Calculated change in volume per atom and distance to the site's neighbours of point defects in crystals that contain zirconium

Listed here are 20 point defects in crystals that contain zirconium with their change in volume per atom and distance to the site's neighbours, calculated with PBEsol in VASP.

| crystal | crystal structure | defect | change in volume (%) | mean distance to neighbours (Å) |
|---|---|---|---|---|
| ZrHfSi2O8 | I-4m2 | In-doped, cell of 36 atoms | 4.05 | 1.9455 |
| ZrTiCN | P4/mmm | Pb-doped, cell of 32 atoms | 3.64 | 2.4627 |
| Zr2HfCN2 | P3m1 | Pb-doped, cell of 24 atoms | 3.42 | 2.4546 |
| Zr3HfCN3 | R3m | S-doped, cell of 32 atoms | 2.88 | 2.4754 |
| Li4ZrTiO6 | C2 | 25% Mg | 1.53 | 2.0921 |
| BaZr2PbO6 | Pmm2 | 8.33% F | 1.39 | 2.2304 |
| Zr2Cu | I4/mmm | Au-doped, cell of 27 atoms | 1.25 | 2.9802 |
| Zr4C3N | R-3m | B-doped, cell of 32 atoms | 1.01 | 2.3598 |
| ZrTiNO | R3m | 14.3% Nb | 0.65 | 2.2456 |
| K2ZrWO6 | P4/mmm | 8.33% N | 0.41 | 1.9629 |
| Sr2ZrSnO6 | I4/m | Na-doped, cell of 30 atoms | −0.04 | 2.7708 |
| ZrCdP2 | P3m1 | Hf-doped, cell of 36 atoms | −0.12 | 2.6141 |
| ZrV2 | I4_1/amd | 12.5% Hf, −1.2% biaxial strain in the (001) plane | −0.23 | 3.0217 |
| Zr2N | rutile | 25% O | −0.30 | 2.2703 |
| ZrH | P4_2/mmc | 6.25% Hf | −0.38 | 2.0034 |
| ZrRuAs | P-62m | Ti-doped, cell of 27 atoms | −0.93 | 3.0143 |
| Zr3Sn | Pm-3n | 12.5% Ge | −1.09 | 3.0426 |
| Zr2CuSb3 | P-4m2 | 8.33% Si | −1.18 | 2.8529 |
| ZrO2 | P4_2/nmc | Ti-doped, cell of 24 atoms | −1.68 | 1.8795 |
| Zr3O | P6_322 | W-doped, cell of 24 atoms | −1.81 | 2.1685 |

At 4.05 %, the change in volume per atom of In-doped ZrHfSi2O8 is the largest in the set. The change in volume per atom of W-doped Zr3O is the smallest, at −1.81 %. Across the table, the distance to the site's neighbours does not predict the change in volume per atom in any clear way. In-doped ZrHfSi2O8 and K2ZrWO6 with 8.33% N have nearly the same distance to the site's neighbours, 1.9455 Å and 1.9629 Å. Their changes in volume per atom differ clearly, 4.05 % against 0.41 %. Crystals that contain hafnium (3 of them) have a mean change in volume per atom of 3.45 %, compared with 0.12 % for the others.